### Table of band gap and density for crystals that contain tellurium

Here we compare 14 crystals that contain tellurium. For each one the table gives the band gap and density. The values come from rMS-RPBEl calculations in VASP 6.6.1.

\begin{tabular}{lrrr}
\hline
crystal & structure & band gap (eV) & density (g/cm³) \\
\hline
InTe & Pnnm & 0.00 & 6.706 \\
CdTe & rock salt & 0.00 & 7.081 \\
AsTe2 & CdI2 type & 0.00 & 6.660 \\
NiTe2 & CdI2 type & 0.00 & 7.839 \\
CoTe2 & CdI2 type & 0.00 & 7.819 \\
Bi2TeO2 & I4/mmm & 0.00 & 9.340 \\
NbTe & NiAs type & 0.00 & 8.676 \\
Bi4TeSeO4 & Cmmm & 0.16 & 9.295 \\
AgInTe2 & I-42d & 0.20 & 5.781 \\
CdTe & zinc blende & 0.85 & 5.566 \\
Zn5CdTe6 & P31m & 1.24 & 5.560 \\
ZnTe & zinc blende & 1.34 & 5.495 \\
TeO3 & R-3c & 1.40 & 5.987 \\
Be5CdTe6 & P31m & 2.23 & 5.163 \\
\hline
\end{tabular}

The band gap and the density tend to move in opposite directions. A larger band gap usually goes with a lower density. An exception is Bi4TeSeO4 against InTe. Its band gap is larger (0.16 eV against 0.00 eV), yet its density is higher (9.295 g/cm³ against 6.706 g/cm³). The 3 crystals that contain oxygen have a mean density of 8.207 g/cm³. The others have a mean of 6.577 g/cm³.